**Computed volume per atom and density in crystals with the hcp structure**

Each of the 7 crystals with the hcp structure below was calculated with PBE+D4 in GPAW 26.7.0, and the table gives the resulting volume per atom and density.

| crystal | volume per atom (Å³) | density (g/cm³) |
|---|---|---|
| Lu | 28.48 | 10.20 |
| Ti | 17.05 | 4.66 |
| Cd | 21.15 | 8.83 |
| La | 35.71 | 6.46 |
| Y | 31.93 | 4.62 |
| Sm | 37.07 | 6.74 |
| Sc | 23.81 | 3.13 |

Sorted by density, the crystals show no clear pattern in their volumes per atom. For reference, density is mean atomic mass over volume per atom. When mass is given in u and volume in Å³, the factor 1.6605 converts the ratio to g/cm³. For Ti the density is 4.66 g/cm³ and the volume per atom 17.05 Å³. For Y the density is about the same, 4.62 g/cm³, but the volume per atom is 31.93 Å³. Of the crystals in the table, Sm has the largest volume per atom, 37.07 Å³, and Ti the smallest, 17.05 Å³.